The change in volume per atom, distance to the site's neighbours and substitution energy given here for 16 point defects in crystals that contain arsenic are computed values. They come from PBE calculations carried out with VASP.

| crystal | crystal structure | defect | change in volume (%) | mean distance to neighbours (Å) | substitution energy (eV) |
|---|---|---|---|---|---|
| GaInAsP | R3m | O-doped, cell of 32 atoms | -2.25 | 2.29 | -1.12 |
| SbAsTe2Se | C2 | Br-doped, cell of 30 atoms | 4.18 | 3.26 | -0.28 |
| Ag3AsS4 | P-43m | Si-doped, cell of 32 atoms | -1.27 | 2.16 | -1.87 |
| Nb6AsP5 | Cm | Ti-doped, cell of 36 atoms | -0.19 | 2.55 | -0.18 |
| MgSnAs2 | I-42d | Ga-doped, cell of 32 atoms | -1.37 | 2.50 | 0.33 |
| In2AsP | P-4m2 | Si-doped, cell of 32 atoms | -0.39 | 2.58 | 1.54 |
| Al2AsP | R3m | Ge-doped, cell of 28 atoms | 0.33 | 2.46 | 1.97 |
| MgCuAs | P4/nmm | Pt-doped, cell of 24 atoms | 0.90 | 2.77 | -0.52 |
| Al3AsN2 | Imm2 | Ge-doped, cell of 30 atoms | -0.51 | 2.47 | 0.13 |
| Al4SbAsP2 | P-42m | Se-doped, cell of 32 atoms | 0.69 | 2.59 | 0.33 |
| AlGaAsN | R3m | Te-doped, cell of 28 atoms | 2.95 | 2.60 | 0.66 |
| Hf3As2S3 | P-62m | Ge-doped, cell of 24 atoms | -0.11 | 2.89 | 1.07 |
| Ga4Sb3As | R3m | Si-doped, cell of 32 atoms | -0.57 | 2.47 | 0.96 |
| Cu2AuAsS4 | P-42m | Mg-doped, cell of 32 atoms | 0.34 | 2.44 | -2.89 |
| AlGa2AsP2 | Imm2 | O-doped, cell of 30 atoms | -1.70 | 2.27 | -1.15 |
| ZnGeAsP | R3m | Ga-doped, cell of 28 atoms | 0.57 | 2.44 | -0.33 |

The distance to the site's neighbours generally increases with the change in volume per atom. This holds for most, though not necessarily all, of the crystals. The trend does not hold for Ga-doped ZnGeAsP and Si-doped In2AsP. Ga-doped ZnGeAsP has a larger change in volume per atom than Si-doped In2AsP (0.57 % and -0.39 %). Its distance to the site's neighbours of 2.44 Å is still smaller than the 2.58 Å of Si-doped In2AsP. Mg-doped Cu2AuAsS4 and Ga-doped MgSnAs2 form another exception. The change in volume per atom of Mg-doped Cu2AuAsS4 (0.34 %) is larger than that of Ga-doped MgSnAs2 (-1.37 %). The distance to the site's neighbours of Mg-doped Cu2AuAsS4 (2.44 Å) is, however, smaller than that of Ga-doped MgSnAs2 (2.50 Å). Of all crystals listed, Br-doped SbAsTe2Se has the largest distance to the site's neighbours (3.26 Å). Si-doped Ag3AsS4 has the smallest distance to the site's neighbours (2.16 Å). The mean distance to the site's neighbours is 2.77 Å for the 3 crystals that contain antimony. It is 2.49 Å for all other crystals listed.

Only neutral defects are included. Their energies assume that atoms are exchanged with the pure elements.